I've put the ionisation energy, electron affinity and mean nearest-neighbour distance of 10 films with (001) faces into the table below. The figures come from PBE calculations run in the unnamed code.

| crystal | crystal structure | film | ionisation energy (eV) | electron affinity (eV) | mean nearest-neighbour distance (Å) |
|---|---|---|---|---|---|
| Al2O3(001) | C2/m | 16.5 Å | 6.545 | 3.718 | 1.78 |
| GeO2(001) | C2/m | 12.8 Å | 7.394 | 5.846 | 1.82 |
| TiO2(001) | P2_1/c | 10.0 Å | 7.618 | 4.888 | 1.84 |
| SrMoO4(001) | I4_1/a | 6.1 Å | 7.084 | 3.272 | 1.90 |
| HfO2(001) | P2_1/c | 10.6 Å | 7.136 | 2.857 | 2.00 |
| Mg4Zn3O7(001) | C2/m | 13.4 Å | 5.400 | 3.744 | 2.07 |
| Ba2MnO3(001) | C2/c | 19.0 Å | 2.167 | 1.565 | 2.21 |
| AgP2(001) | P2_1/c | 14.5 Å | 5.154 | 4.880 | 2.29 |
| CaBr2(001) | rutile | 6.6 Å | 6.242 | 2.231 | 2.81 |
| RbF(001) | rock salt | 11.5 Å | 5.677 | 0.831 | 2.82 |

RbF(001) has the largest mean nearest-neighbour distance in the table, at 2.82 Å, and Al2O3(001) the smallest, at 1.78 Å. Broadly, the higher the ionisation energy, the smaller the mean nearest-neighbour distance, though the rule is not strict. There are exceptions, such as RbF(001) compared with Ba2MnO3(001). The ionisation energy is higher for RbF(001), at 5.677 eV rather than 2.167 eV, and yet the mean nearest-neighbour distance is larger, at 2.82 Å rather than 2.21 Å. There's a further case with TiO2(001) and Al2O3(001). Of the two, TiO2(001) has the higher ionisation energy, 7.618 eV compared with 6.545 eV, but its mean nearest-neighbour distance of 1.84 Å is larger than the 1.78 Å of Al2O3(001).